### Point defects in crystals that contain lithium: distance to the site's neighbours and change in volume per atom from calculation

For each of 7 point defects in crystals that contain lithium, the following table gives the distance to the site's neighbours and change in volume per atom as calculated with MACE-MPA-0 in MACE.

| crystal | crystal structure | defect | mean distance to neighbours (Å) | change in volume (%) |
|---|---|---|---|---|
| KNaLi2Se2 | P4mm | 6.25% P, +1% biaxial strain in the (001) plane | 2.599 | −0.15 |
| Li8ZrO6 | R-3 | 16.7% N | 2.139 | 3.59 |
| SrLi2Nb2O7 | Cmcm | Cl-doped, cell of 24 atoms | 2.562 | 6.70 |
| Li4NCl | C2/m | Co-doped, −1.5% biaxial strain in the (10-10) plane, cell of 24 atoms | 2.108 | −0.95 |
| LiGaSeS | Pmn2_1 | 12.5% As | 2.523 | −0.90 |
| Li4Mg3Cd | R-3m | Zn-doped, cell of 32 atoms | 2.842 | −2.12 |
| Li3LaMn2 | P6/mmm | Y-doped, cell of 36 atoms | 3.006 | −0.75 |

With 6.70 %, Cl-doped SrLi2Nb2O7 shows the largest change in volume per atom in the table, while the smallest change in volume per atom, −2.12 %, belongs to Zn-doped Li4Mg3Cd. No clear relation between the distance to the site's neighbours and the change in volume per atom is apparent in this table. Close agreement in distance to the site's neighbours between Li8ZrO6 with 16.7% N (2.139 Å) and Co-doped Li4NCl (2.108 Å) is not matched by their change in volume per atom, which is 3.59 % and −0.95 %.